## Defect formation energy and maximum shift of a host atom of silicon vacancies

What follows is a table of defect formation energy and maximum shift of a host atom for 19 silicon vacancies, computed with PET-MAD-S 1.6 in UPET.

| crystal | crystal structure | defect | defect formation energy (eV) | max. shift of a host atom (Å) |
|---|---|---|---|---|
| PdPtSi2 | Pmn2_1 | Si vacancy (site 2 of 2), +1.6% biaxial strain in the (001) plane, cell of 31 atoms | 1.063 | 0.14 |
| TiWSi4 | F222 | Si vacancy (next to 9 Si, 3 Ti and 2 W), cell of 35 atoms | 1.294 | 0.13 |
| Ti2SiGe | Pmmm | Si vacancy, cell of 31 atoms | 1.336 | 0.18 |
| Si4Sn3C3 | R3m | Si vacancy (next to 3 Si), cell of 29 atoms | 1.422 | 0.70 |
| WSi2 | I4/mmm | Si vacancy, cell of 26 atoms | 1.768 | 0.15 |
| LaIrSi3 | I4mm | Si vacancy (5-fold site), cell of 24 atoms | 1.818 | 0.31 |
| Si9GeC2 | Cm | Si vacancy (site 9 of 9), cell of 23 atoms | 2.425 | 0.51 |
| CaSi2 | R-3m | Si vacancy (site 2 of 2), cell of 23 atoms | 2.480 | 0.12 |
| Si3Ge4 | R3m | Si vacancy (site 5 of 6), cell of 41 atoms | 2.897 | 1.26 |
| Si6GeSn3C2 | P3 | Si vacancy (site 2 of 2), cell of 35 atoms | 2.986 | 0.49 |
| Si15C | Amm2 | Si vacancy (site 7 of 11), cell of 31 atoms | 3.375 | 0.57 |
| Si | C2/m | Si vacancy (site 1 of 4), cell of 31 atoms | 3.461 | 0.54 |
| Si5Ge5Pb2 | P3m1 | Si vacancy (site 3 of 5), cell of 35 atoms | 3.484 | 1.36 |
| TaSiC2 | P3m1 | Si vacancy (site 1 of 3), cell of 35 atoms | 3.750 | 0.44 |
| Si7Ge | P-43m | Si vacancy (next to 4 Si), cell of 31 atoms | 3.849 | 0.44 |
| Si5Ge | Imm2 | Si vacancy (next to 4 Si), cell of 29 atoms | 4.026 | 0.35 |
| WSiC2 | R3m | Si vacancy, cell of 27 atoms | 4.131 | 0.34 |
| V3Si | Pm-3n | Si vacancy, cell of 31 atoms | 4.816 | 0.03 |
| SiC | P6_3mc | Si vacancy (site 1 of 3), cell of 47 atoms | 6.771 | 0.27 |

There is no clear pattern linking the defect formation energy to the maximum shift of a host atom in these data. The maximum shift of a host atom is largest for the Si vacancy in Si5Ge5Pb2 (1.36 Å) and smallest for the Si vacancy in V3Si (0.03 Å). The defect energies are for neutral defects, with atoms exchanged against the pure elements.